For 10 films that contain indium, the surface energy and mean nearest-neighbour distance were calculated with PET-OMAD-S, using UPET, and the results are collected in the following table.

| crystal | crystal structure | film | surface energy (J/m²) | mean nearest-neighbour distance (Å) |
|---|---|---|---|---|
| Sc3In2N5(100) | C2/m | 18.4 Å | 2.41 | 2.19 |
| Al2GaInN4(100) | I-4 | 4.5 Å | 2.21 | 1.81 |
| YScInN3(11-20) | P3m1 | 10.1 Å | 2.05 | 2.17 |
| Al2GaInP4(11-20) | R3m | 7.9 Å | 0.85 | 2.36 |
| Ga3In2P5(100) | Imm2 | 6.0 Å | 0.81 | 2.37 |
| GaIn2P3(100) | I-4m2 | 6.1 Å | 0.78 | 2.45 |
| AlIn4P5(100) | Imm2 | 8.3 Å | 0.74 | 2.46 |
| LiInSe2(010) | Pna2_1 | 12.6 Å | 0.40 | 2.52 |
| Ta4InTe4Se4(001) | F-43m | 11.0 Å | 0.32 | 2.60 |
| In2AsN(11-20) | P3m1 | 7.9 Å | 0.29 | 2.24 |

In general, the surface energy decreases as the mean nearest-neighbour distance increases, although the correspondence is not strict. One departure concerns GaIn2P3(100) and In2AsN(11-20). With a mean nearest-neighbour distance of 2.45 Å, GaIn2P3(100) exceeds In2AsN(11-20) (2.24 Å), while its surface energy, at 0.78 J/m², is higher than that of In2AsN(11-20), at 0.29 J/m². Of the crystals in the table, 4 contain nitrogen. Their mean surface energy is 1.74 J/m², while that of the remaining crystals is 0.65 J/m².